### Computed volume per atom and formation energy for crystals of space group Pmmm that contain oxygen

Calculations with MACE-MPA-0 in MACE 0.3.16 give the volume per atom and formation energy of 11 crystals of space group Pmmm that contain oxygen, collected in the table. The column of mean atomic mass is derived from the formula alone.

```
crystal        volume per atom (Å³)  formation energy (eV/atom)  mean atomic mass (u)
Ti2GeSnO8                    10.962                     -2.4555                    35
HfSiGe2O8                    10.087                     -2.3871                    40
GeSnO4                       11.237                     -1.7284                    43
SiSn3O8                      11.455                     -1.9242                    43
ZrHfTiNbO8                   12.299                     -3.2132                    45
BaSrZrTiO6                   13.864                     -3.2943                    46
MgZnCd2O4                    12.030                     -1.5255                    47
MgCd3O4                      12.718                     -1.5184                    53
Hf4SiGeSn2O16                11.680                     -2.8028                    55
BaZrSnPbO6                   14.746                     -2.4484                    65
HfTa3O8                      12.194                     -2.9472                    71
```

Crystals with a larger volume per atom tend to have a higher mean atomic mass as well. ZrHfTiNbO8 departs from this trend: its volume per atom of 12.299 Å³ exceeds the 11.680 Å³ of Hf4SiGeSn2O16, yet its mean atomic mass of 45 u is lower than the 55 u of Hf4SiGeSn2O16. The volume per atom spans from 10.087 Å³ for HfSiGe2O8 to 14.746 Å³ for BaZrSnPbO6.